For this screening we calculated the minimum direct gap and lattice parameter c of 12 crystals of space group C2 that contain sulfur using HSE06 as implemented in the unnamed code, and the results are collected in the table. Unlike the other columns, the mean atomic mass is taken straight from the formula.

| crystal | minimum direct gap (eV) | c (Å) | mean atomic mass (u) |
|---|---|---|---|
| Al2Au2SeS3 | 2.59 | 5.73 | 77.9 |
| Al2Cu2SeS3 | 2.86 | 5.42 | 44.5 |
| Al2Cu2Te3S | 2.10 | 5.88 | 74.5 |
| Ga2Cu2Te3S | 1.44 | 5.88 | 85.2 |
| ZnAu2SiSe2S2 | 1.69 | 5.65 | 88.7 |
| Al2Ag2SeS3 | 2.91 | 5.85 | 55.6 |
| Cu2B2Te3S | 1.63 | 5.47 | 70.4 |
| Ga2Cu2Se3S | 1.55 | 5.57 | 66.9 |
| AlGaCu2Se2S2 | 2.18 | 5.47 | 55.7 |
| ZnAg2SiSe2S2 | 1.95 | 5.44 | 66.4 |
| ZnCu2SiSe2S2 | 2.05 | 5.40 | 55.3 |
| In2Cu2Te3S | 1.02 | 6.08 | 96.4 |

Among these crystals, In2Cu2Te3S has the largest lattice parameter c, at 6.08 Å, while ZnCu2SiSe2S2 has the smallest lattice parameter c, at 5.40 Å. As a rule, though not without exceptions, a crystal with a higher mean atomic mass in this table also has a larger lattice parameter c.

Compare Cu2B2Te3S with Al2Ag2SeS3: the mean atomic mass is higher for Cu2B2Te3S (70.4 u against 55.6 u), while the lattice parameter c is smaller (5.47 Å against 5.85 Å). We also see an exception in ZnAu2SiSe2S2 compared with Al2Cu2Te3S. At 88.7 u, ZnAu2SiSe2S2 has a higher mean atomic mass than Al2Cu2Te3S (74.5 u), but a smaller lattice parameter c (5.65 Å against 5.88 Å). Splitting the table helps here: crystals that contain selenium (8 of them) average 5.57 Å in lattice parameter c, the remaining ones 5.83 Å. Replacing one element by heavier members of its group gives Al2Cu2SeS3 5.42 Å, Al2Ag2SeS3 5.85 Å, Al2Au2SeS3 5.73 Å, with the lattice parameter c moving up and down rather than one way.

These results don't show which of the crystals can be made in practice, and a few of them exist only on paper.